Calculated band gap, mean nearest-neighbour distance, Debye temperature and Young's modulus are given here for 10 crystals that contain strontium. The method is PBEsol, and the program is the unnamed code.

```
crystal            structure  band gap (eV)  mean nearest-neighbour distance (Å)  elastic Debye temperature (K)  Young's modulus (GPa)
Sr2AlO4               I4/mmm          0.000                                 2.08                          497.4                  156.6
SrTaNO2               Pmc2_1          1.125                                 2.08                          482.1                  238.0
SrCaTi2O6             P4/mmm          1.869                                 2.09                          724.0                  281.5
Sr2MnO3                 Immm          0.000                                 2.11                          474.7                  162.2
Sr2ScRuO6              Fm-3m          0.000                                 2.11                          573.2                  226.7
BaSr2Ti3O9             P-3m1          1.832                                 2.12                          661.4                  288.4
Sr3Cu2PbO6               P-1          0.000                                 2.12                          379.6                  133.3
Sr2HfPbO6              Fm-3m          2.627                                 2.23                          419.9                  185.1
SrGa2Au3              P6/mmm          0.000                                 2.77                          197.9                   78.7
CsSrI3      cubic perovskite          3.597                                 3.43                          116.2                   17.2
```

Crystals with a higher Debye temperature mostly have a smaller mean nearest-neighbour distance. The rule has exceptions. Compare BaSr2Ti3O9 with SrTaNO2. The Debye temperature of BaSr2Ti3O9 is higher: 661.4 K against 482.1 K. The mean nearest-neighbour distance of BaSr2Ti3O9 is larger: 2.12 Å against 2.08 Å.

With PBEsol, calculated band gaps usually fall short of experiment.